The table below lists defect formation energy and outward shift of the neighbours for 7 point defects in crystals that contain scandium, all calculated with PET-OMat-S in UPET.

\begin{tabular}{lrrrr}
\hline
crystal & crystal structure & defect & defect formation energy (eV) & mean outward shift of neighbours (Å) \\
\hline
ScAl3 & Cu3Au type & Al vacancy, cell of 31 atoms & 0.847 & -0.010 \\
YScAl2N4 & P2/m & Y vacancy, cell of 31 atoms & 7.344 & 0.042 \\
Sc2InN3 & P-3m1 & In-on-Sc antisite (site 3 of 3), cell of 48 atoms & 4.561 & 0.051 \\
Sc3AlN4 & P2/m & N vacancy (site 6 of 6), cell of 31 atoms & 3.878 & 0.052 \\
ScInN2 & Amm2 & Sc vacancy (site 2 of 3), cell of 23 atoms & 8.543 & 0.146 \\
Sc4InN5 & C2/m & Sc vacancy (site 1 of 2), cell of 29 atoms & 8.838 & 0.155 \\
YSc2InN4 & I-4m2 & Sc vacancy (site 1 of 2), −0.75\% biaxial strain in the (001) plane, cell of 39 atoms & 8.140 & 0.204 \\
\hline
\end{tabular}

The outward shift of the neighbours is largest for the Sc vacancy in YSc2InN4, at 0.204 Å, and smallest for the Al vacancy in ScAl3, at -0.010 Å. In most cases a larger outward shift of the neighbours goes along with a higher defect formation energy. The trend breaks for the N vacancy in Sc3AlN4 and the Y vacancy in YScAl2N4. With 0.052 Å against 0.042 Å, the outward shift of the neighbours of the N vacancy in Sc3AlN4 is larger, while its defect formation energy of 3.878 eV is lower than the 7.344 eV of the Y vacancy in YScAl2N4. If we split the table, the 4 crystals that contain indium come to 0.139 Å on average for outward shift of the neighbours, and the remaining ones to 0.028 Å. The defects are neutral, and their energies are for atoms exchanged with the pure elements.